Calculations with PET-OMat-S in UPET 0.3.1 gave the substitution energy, change in volume per atom and distance to the site's neighbours of 10 point defects in crystals that contain lead. The table below shows the results.

| crystal | crystal structure | defect | substitution energy (eV) | change in volume (%) | mean distance to neighbours (Å) |
|---|---|---|---|---|---|
| GaHg2PtPb2 | R-3m | Ag-doped, cell of 24 atoms | 0.736 | 2.10 | 3.03 |
| Mg2Pb4Se3S3 | Cm | Cl-doped, cell of 24 atoms | -0.510 | 1.26 | 3.13 |
| CdPb3Se4 | R-3m | Bi-doped, cell of 32 atoms | 0.577 | 0.01 | 3.01 |
| Mg3Pb3SeS5 | P3m1 | Bi-doped, cell of 48 atoms | 0.780 | -0.19 | 2.93 |
| Pb2TeSe | P-1 | As-doped, cell of 32 atoms | 1.327 | -0.35 | 3.03 |
| Pb2SeS | R-3m | P-doped, cell of 28 atoms | 1.543 | -0.52 | 2.93 |
| MoPb2 | P6_422 | Sn-doped, cell of 27 atoms | -0.746 | -0.53 | 3.27 |
| CdSnPb4Te6 | P-3m1 | In-doped, cell of 36 atoms | 0.280 | -0.67 | 3.22 |
| Pb3TeSe2 | C2/m | Na-doped, cell of 30 atoms | -0.748 | -1.00 | 3.15 |
| PbSe | rock salt | Ru-doped, cell of 54 atoms | 2.634 | -2.00 | 2.62 |

The lowest substitution energy is found for Na-doped Pb3TeSe2, with -0.748 eV. The highest is found for Ru-doped PbSe, with 2.634 eV. The table shows a tendency. The higher the substitution energy, the smaller the distance to the site's neighbours, in most cases. As-doped Pb2TeSe and Bi-doped CdPb3Se4 are an exception. As-doped Pb2TeSe has the higher substitution energy (1.327 eV against 0.577 eV). Yet its distance to the site's neighbours is larger, at 3.03 Å against 3.01 Å. The defects are neutral. Their energies are for atoms exchanged with the pure elements.